Table contents: maximum shift of a host atom and maximum gap near the Fermi level of 9 point defects in crystals that contain lithium, from PBE calculations performed with VASP.

| crystal | crystal structure | defect | max. shift of a host atom (Å) | max. gap near the Fermi level (eV) |
|---|---|---|---|---|
| LiF | rock salt | Li vacancy, cell of 31 atoms | 0.096 | 8.9 |
| LiCrO2 | C2/m | Li vacancy, cell of 31 atoms | 0.122 | 1.4 |
| LiCuO | C2/m | Cu-on-Li antisite (5-fold site), cell of 24 atoms | 0.206 | 1.2 |
| LiAgCl2 | P3m1 | Li vacancy, cell of 35 atoms | 0.234 | 2.5 |
| LiPS3 | C2/m | P-on-Li antisite, cell of 30 atoms | 0.269 | 0.9 |
| Li2HgI4 | P-42m | Li vacancy, cell of 27 atoms | 0.287 | 1.5 |
| LiNbO3 | R-3 | Nb interstitial, cell of 41 atoms | 0.533 | 1.9 |
| Sr2Li2Mg2O5 | P-3m1 | O interstitial, cell of 34 atoms | 0.680 | 3.0 |
| LiAlW2O8 | P2 | Al interstitial, cell of 25 atoms | 2.217 | 1.7 |

Within this table, maximum shift of a host atom does not follow maximum gap near the Fermi level in any evident way.